Below are the Fermi velocity and lattice parameter a of 12 crystals with the rock-salt structure, all calculated in GPAW at the PBE+D3(BJ) level.

```
crystal  mean Fermi velocity (×10⁵ m/s)  a (Å)
SnSb                               13.7   6.08
BiSe                                9.8   6.07
LaSe                                6.8   6.04
InSe                                8.6   5.83
GaTe                               12.0   5.81
CuI                                 3.9   5.64
SnP                                13.9   5.51
PtTe                               11.4   5.51
AuSe                               10.7   5.44
ScSe                                6.7   5.39
GaAs                                9.4   5.33
GeC                                 6.9   4.34
```

No clear link between lattice parameter a and Fermi velocity appears in these values. With lattice parameter a 6.08 Å for SnSb and 6.04 Å for LaSe, the two are close, yet their Fermi velocities differ clearly: 13.7 ×10⁵ m/s against 6.8 ×10⁵ m/s.